## Mean nearest-neighbour distance and formation energy in crystals of space group P2/m

The values in the following table are the mean nearest-neighbour distance and formation energy of 6 crystals of space group P2/m. I obtained them from WC calculations carried out in SIESTA. Of the quantities listed, only the mean atomic mass is not a calculated value, because it is given by the formula.

| crystal | mean nearest-neighbour distance (Å) | mean atomic mass (u) | formation energy (eV/atom) |
|---|---|---|---|
| BaSrSi4 | 2.67 | 56.2 | -0.478 |
| FeRuTe4 | 2.56 | 111.2 | -0.168 |
| YScGaInN4 | 2.22 | 46.8 | -1.099 |
| ZrNb2MoN4 | 2.21 | 53.6 | -1.335 |
| YScAlInN4 | 2.21 | 41.5 | -1.394 |
| TiMo3N4 | 2.15 | 49.0 | -1.127 |

A higher formation energy mostly goes with a higher mean atomic mass in this table. Compare YScGaInN4 and ZrNb2MoN4. Although the formation energy of YScGaInN4 (-1.099 eV/atom) is higher than that of ZrNb2MoN4 (-1.335 eV/atom), the mean atomic mass of YScGaInN4 (46.8 u) is lower than that of ZrNb2MoN4 (53.6 u).